# Computed shear modulus, transverse speed of sound and mean nearest-neighbour distance for crystals that contain boron

All values in the table were calculated with LDA using CP2K 2026.2. They cover the shear modulus, transverse speed of sound and mean nearest-neighbour distance of 8 crystals that contain boron.

```
crystal    structure  shear modulus (GPa)  transverse speed of sound (km/s)  mean nearest-neighbour distance (Å)
BPS4             I-4                 31.3                             3.437                                1.938
Al3BAs2P2       Fmm2                 57.8                             4.129                                2.160
AlB3As2P2       Fmm2                100.8                             5.053                                2.042
B4SbAs3        P-43m                120.8                             4.613                                2.088
MgB2          P6/mmm                125.5                             6.800                                2.001
B4As3N         P-43m                158.5                             5.479                                1.818
B4P3N          P-43m                194.2                             7.824                                1.771
B4AsN3         P-43m                254.6                             7.566                                1.673
```

B4AsN3 marks the upper end of the shear modulus range with 254.6 GPa, and BPS4 the lower end with 31.3 GPa. The shear modulus follows the transverse speed of sound in most cases: a higher transverse speed of sound, a higher shear modulus. The trend does not hold for AlB3As2P2 compared with B4SbAs3. With a transverse speed of sound of 5.053 km/s against 4.613 km/s, AlB3As2P2 still has the lower shear modulus, 100.8 GPa against 120.8 GPa. Crystals that contain nitrogen, 3 in total, average 202.4 GPa in shear modulus. The remaining crystals average 87.2 GPa.